# A comparison of basal-plane phonon-limited resistivity at 300 K, longitudinal speed of sound, Poisson's ratio and electron–phonon coupling constant among crystals that contain carbon

The entries of the following table give the basal-plane phonon-limited resistivity at 300 K, longitudinal speed of sound, Poisson's ratio and electron–phonon coupling constant of 16 crystals that contain carbon, as computed with PBEsol in the unnamed plane-wave code.

| crystal | structure | basal-plane phonon-limited resistivity at 300 K (μΩ cm) | longitudinal speed of sound (km/s) | Poisson's ratio | electron–phonon coupling λ |
|---|---|---|---|---|---|
| ZrHf3Al2C2 | P3m1 | 12 | 5.653 | 0.195 | 0.22 |
| W2C | P-31m | 39 | 5.945 | 0.281 | 0.91 |
| Nb4MoC2N3 | P-6m2 | 20 | 8.527 | 0.247 | 0.24 |
| Zr2NbCN2 | P3m1 | 27 | 8.247 | 0.239 | 0.86 |
| ZrHfC | R3m | 19 | 4.992 | 0.266 | 0.31 |
| TaAlMoC | P6_3mc | 14 | 6.269 | 0.234 | 0.35 |
| Zr3C | R-3c | 85 | 5.759 | 0.291 | 0.76 |
| TaNb4CN4 | P3m1 | 16 | 7.961 | 0.241 | 0.20 |
| Ta2NbCN2 | P-6m2 | 15 | 7.027 | 0.232 | 0.29 |
| ZrAlC2 | R-3m | 18 | 7.802 | 0.318 | 0.63 |
| TiVCN | P3m1 | 34 | 9.338 | 0.274 | 0.30 |
| Ta2C | P-31m | 33 | 5.661 | 0.274 | 0.31 |
| HfAlWC | P-6m2 | 51 | 5.451 | 0.235 | 0.80 |
| ZrTaC2 | P4/mmm | 18 | 7.356 | 0.209 | 0.58 |
| Ta2NbVC2 | P3m1 | 31 | 6.049 | 0.289 | 0.17 |
| Ti4InGeC2 | P-6m2 | 15 | 7.047 | 0.206 | 0.23 |

The two ends of the range in Poisson's ratio are marked by ZrAlC2, with 0.318, and by ZrHf3Al2C2, with 0.195. The Poisson's ratio and the basal-plane phonon-limited resistivity at 300 K broadly rise together. Where the Poisson's ratio is higher, the basal-plane phonon-limited resistivity at 300 K is usually higher too.

A counterexample is provided by ZrAlC2, whose Poisson's ratio of 0.318 is higher than the 0.235 of HfAlWC, while its basal-plane phonon-limited resistivity at 300 K of 18 μΩ cm is lower than that of HfAlWC, which is 51 μΩ cm. Comparing Ta2NbCN2 with HfAlWC is instructive here: their Poisson's ratio differs only slightly, 0.232 against 0.235, while their basal-plane phonon-limited resistivity at 300 K is clearly different, 15 μΩ cm against 51 μΩ cm.